I used UPET with PET-OMat-S+D3(BJ) to calculate the density and mean nearest-neighbour distance of 18 crystals of space group I-42d. The table collects the results. The mean atomic mass is listed for reference and follows from the formula alone.

| crystal | density (g/cm³) | mean nearest-neighbour distance (Å) | mean atomic mass (u) |
|---|---|---|---|
| LiAlO2 | 2.73 | 1.8248 | 16 |
| SiO2 | 2.27 | 1.6260 | 20 |
| NaPN2 | 3.19 | 1.8278 | 20 |
| CuPN2 | 5.36 | 1.7584 | 31 |
| GaAlN2 | 4.73 | 1.9065 | 31 |
| LiGaS2 | 3.00 | 2.3102 | 35 |
| TiS2 | 2.65 | 2.2698 | 37 |
| AlCuS2 | 3.56 | 2.2635 | 39 |
| GaAlP2 | 3.26 | 2.3581 | 40 |
| AlAgS2 | 3.97 | 2.3241 | 50 |
| MgSiAs2 | 3.62 | 2.4192 | 51 |
| ZnSiAs2 | 4.72 | 2.3853 | 61 |
| GaAlAs2 | 4.48 | 2.4557 | 62 |
| SiSe2 | 4.08 | 2.2978 | 62 |
| KInSe2 | 4.07 | 2.7621 | 78 |
| In2AsP | 5.16 | 2.5787 | 84 |
| ZnSnSb2 | 5.66 | 2.6852 | 107 |
| CdSiBi2 | 6.89 | 2.7540 | 140 |

The mean atomic mass tends to grow with the mean nearest-neighbour distance, with some exceptions. I note GaAlP2 and SiSe2 as one departure from the rule. The mean nearest-neighbour distance of GaAlP2 (2.3581 Å) is larger than that of SiSe2 (2.2978 Å), and still its mean atomic mass, 40 u, is lower than 62 u.